**Computed outward shift of the neighbours and maximum shift of a host atom for point defects in crystals that contain aluminium**

Below are calculated values for 12 point defects in crystals that contain aluminium. The table gives the outward shift of the neighbours and maximum shift of a host atom, computed with MACE-MPA-0 in MACE.

```
crystal	crystal structure	defect	mean outward shift of neighbours (Å)	max. shift of a host atom (Å)
BaAlAgH6	F-43m	Al vacancy, cell of 35 atoms	0.354	0.4
ScAl2GaO6	R3	Al vacancy (site 2 of 2), cell of 39 atoms	0.213	0.2
La2AlFeO6	R-3	Al vacancy, cell of 39 atoms	0.188	0.2
Sc7AlN8	Cmmm	Sc vacancy (site 2 of 3), cell of 31 atoms	0.123	0.2
LiAlS2	P3m1	S-on-Li antisite, cell of 36 atoms	0.150	0.2
AlInSbAs	Pmm2	In-on-Al antisite, cell of 32 atoms	0.152	0.2
GaAlN2	P-4m2	N vacancy (next to 2 Al and 2 Ga), cell of 31 atoms	-0.096	0.2
AlCo	P2_13	Al-on-Co antisite, cell of 32 atoms	0.036	0.2
AlGa5As6	P3m1	As-on-Ga antisite (site 4 of 5), cell of 36 atoms	0.057	0.1
Ti3Al2W3C4	P-3m1	W vacancy (3-fold site), cell of 47 atoms	-0.043	0.1
ZnAl2S4	spinel	Zn vacancy, cell of 27 atoms	-0.017	0.1
AlFe3	Fm-3m	Fe-on-Al antisite, cell of 32 atoms	-0.047	0.0
```

The maximum shift of a host atom and the outward shift of the neighbours tend to rise together. A larger maximum shift of a host atom usually comes with a larger outward shift of the neighbours. The N vacancy in GaAlN2 and the As-on-Ga antisite in AlGa5As6 go against this. The N vacancy in GaAlN2 has a larger maximum shift of a host atom (0.2 Å against 0.1 Å), yet its outward shift of the neighbours is smaller (-0.096 Å against 0.057 Å). The outward shift of the neighbours ranges from -0.096 Å for the N vacancy in GaAlN2 to 0.354 Å for the Al vacancy in BaAlAgH6.